# Crystals that contain indium: formation energy and Debye temperature

Listed in this table are 14 crystals that contain indium, together with their formation energy and Debye temperature. All values were calculated with PET-OMAD-S using UPET.

```
crystal        structure  formation energy (eV/atom)  elastic Debye temperature (K)
InBSbN              P3m1                        0.10                          331.1
GaInSb2            F-43m                       −0.08                          209.3
InAlSb2              R3m                       −0.08                          232.6
Ga3InAsN3             Cm                       −0.12                          359.1
AlGa2InSb2As2         Cm                       −0.18                          257.2
YIn5N6              P2/m                       −0.19                          476.6
AlGaIn4As5P           Cm                       −0.24                          266.4
AlGaIn4P6             P1                       −0.28                          319.7
Al2InSbP2             Cm                       −0.30                          324.0
Al3Ga3InAs7           Cm                       −0.34                          311.7
La6AlInN2          Fm-3m                       −0.81                          245.6
ScAl2In2N5         I-4m2                       −0.87                          506.1
Sc2AlIn2N5          R-3m                       −0.97                          630.9
K2InAgCl6          Fm-3m                       −1.36                          194.5
```

For the crystals listed, knowledge of the formation energy gives little indication of the Debye temperature. The mean formation energy is −0.11 eV/atom for the 5 crystals that contain antimony, as against −0.58 eV/atom for the rest of the table.